### Results for crystals of space group R-3m that contain arsenic: formation energy and effective hole mass

This table holds calculated values of formation energy and effective hole mass for 9 crystals of space group R-3m that contain arsenic. The calculations used r2SCAN and were run in VASP 6.6.1.

<table>
<tr><th>crystal</th><th>formation energy (eV/atom)</th><th>hole mass (mₑ)</th></tr>
<tr><td>NaAs3</td><td>0.2448</td><td>0.126</td></tr>
<tr><td>CaAs2C</td><td>0.1025</td><td>0.237</td></tr>
<tr><td>SrAs2C</td><td>0.0407</td><td>0.256</td></tr>
<tr><td>Na3Ag3As2</td><td>-0.3560</td><td>0.290</td></tr>
<tr><td>Mg6Sb3As</td><td>-0.4331</td><td>0.380</td></tr>
<tr><td>B6As</td><td>-0.2108</td><td>0.595</td></tr>
<tr><td>K4CdAs2</td><td>-0.5534</td><td>2.046</td></tr>
<tr><td>Sr3As2O8</td><td>-2.5489</td><td>2.219</td></tr>
<tr><td>NaAsF4</td><td>-2.3157</td><td>3.415</td></tr>
</table>

The formation energy and the effective hole mass tend to move in opposite directions. Where the formation energy is higher, the effective hole mass is mostly smaller. An exception appears between B6As (formation energy -0.2108 eV/atom, effective hole mass 0.595 mₑ) and Na3Ag3As2 (formation energy -0.3560 eV/atom, effective hole mass 0.290 mₑ). The formation energy is higher for B6As, but its effective hole mass is larger.